**Calculated defect formation energy and gap between filled and empty levels for point defects in crystals that contain tellurium**

We ran r2SCAN calculations in VASP 6.6.1 for 9 point defects in crystals that contain tellurium, and the table shows the resulting defect formation energy and gap between filled and empty levels.

```
crystal,crystal structure,defect,defect formation energy (eV),gap between filled and empty levels (eV)
Mg2Zn4Te5Se,P3m1,"Zn-on-Mg antisite (site 1 of 2), cell of 36 atoms",0.92,1.3
GeSnSb2Te5,Cm,"Sn vacancy, cell of 35 atoms",1.17,0.0
SrGa2Te4,Cccm,"Te vacancy (site 1 of 2), cell of 27 atoms",2.12,0.7
Bi3SbTe6,–,"Bi vacancy (site 3 of 3), sheet, cell of 19 atoms",2.19,0.0
Pb2TeSe,P4mm,"Pb vacancy (next to 2 Se and 4 Te), cell of 31 atoms",2.39,0.0
ZnCdTe2,Cm,"Te vacancy (site 4 of 4), cell of 31 atoms",2.81,1.7
Cd5Te2SeS2,R3m,"S vacancy (site 2 of 2), cell of 29 atoms",2.86,0.6
Cd3TeSeS,P3m1,"S vacancy, cell of 23 atoms",3.08,0.6
Mg2TeSe,Pmn2_1,"Mg vacancy (next to 1 Se and 3 Te), cell of 31 atoms",4.37,0.9
```

At the upper end of the defect formation energy range is the Mg vacancy in Mg2TeSe, with 4.37 eV. At the lower end is the Zn-on-Mg antisite in Mg2Zn4Te5Se, with 0.92 eV. The gap between filled and empty levels does not follow the defect formation energy in any obvious pattern within this set. Although the Te vacancy in ZnCdTe2 and the S vacancy in Cd5Te2SeS2 match closely in defect formation energy, at 2.81 eV and 2.86 eV, they differ clearly in gap between filled and empty levels, at 1.7 eV and 0.6 eV. All defects here carry no charge. Their energies refer to atoms exchanged with the pure elements.